## A table of films with (001) faces with their electron affinity, ionisation energy, surface energy and band gap

Calculations with WC in SIESTA supply the electron affinity, ionisation energy, surface energy and band gap of 9 films with (001) faces, and these values make up the table below.

\begin{tabular}{lrrrrrr}
\hline
crystal & crystal structure & film & electron affinity (eV) & ionisation energy (eV) & surface energy (J/m²) & band gap (eV) \\
\hline
Ba2SnO4(001) & I4/mmm & 13.4 Å & 0.9 & 3.437 & 0.631 & 2.510 \\
PbS(001) & rock salt & 15.0 Å & 3.6 & 4.330 & 0.320 & 0.741 \\
CdSb(001) & Pbca & 17.1 Å & 4.0 & 4.394 & 0.348 & 0.422 \\
Ta3N5(001) & Cmcm & 10.2 Å & 3.5 & 4.597 & 1.940 & 1.120 \\
PbTe(001) & rock salt & 16.1 Å & 3.8 & 4.656 & 0.283 & 0.847 \\
CrO2(001) & P4\_2/mnm & 5.8 Å & 5.5 & 6.096 & 1.538 & 0.587 \\
LiAlO2(001) & P4\_12\_12 & 6.3 Å & 2.6 & 6.416 & 1.817 & 3.792 \\
LaNbO4(001) & I4\_1/a & 8.6 Å & 3.0 & 6.697 & 0.774 & 3.729 \\
WPbO4(001) & I4\_1/a & 8.9 Å & 3.9 & 6.896 & 0.358 & 2.961 \\
\hline
\end{tabular}

In most cases, the crystals whose electron affinity is larger are those whose band gap is smaller. Consider, as a counterexample, LaNbO4(001) and Ba2SnO4(001). The electron affinity is 3.0 eV for LaNbO4(001) and 0.9 eV for Ba2SnO4(001), whereas the band gap is 3.729 eV and 2.510 eV, so the band gap of LaNbO4(001) is larger despite its larger electron affinity. The band gap ranges from 0.422 eV for CdSb(001) to 3.792 eV for LiAlO2(001).